Calculated values (WC, FLEUR) of the minimum direct gap and effective electron mass are tabulated for 8 crystals that contain oxygen. Geometries: relaxed earlier with r2SCAN.

\begin{tabular}{lrrr}
\hline
crystal & structure & minimum direct gap (eV) & electron mass (mₑ) \\
\hline
ZrTiSn2O6 & Fm-3m & 1.72 & 0.241 \\
CaZn2O3 & I-4m2 & 1.46 & 0.260 \\
Na3LiO2 & Pn-3m & 2.49 & 0.376 \\
LaAl2BiO6 & P-3m1 & 2.47 & 0.454 \\
Sr2HfSiO6 & Fm-3m & 4.27 & 0.691 \\
ZrO2 & P4\_2/nmc & 4.10 & 0.780 \\
HfO2 & P4\_2/nmc & 4.67 & 0.871 \\
ScAlO3 & R-3c & 3.99 & 2.160 \\
\hline
\end{tabular}

- The effective electron mass and the minimum direct gap tend to increase together.
- Against the tendency, the minimum direct gap of ScAlO3 is smaller than that of Sr2HfSiO6 (3.99 eV against 4.27 eV), although ScAlO3 has the larger effective electron mass (2.160 mₑ against 0.691 mₑ).
- Of all entries, the minimum direct gap is largest for HfO2, at 4.67 eV, and smallest for CaZn2O3, at 1.46 eV.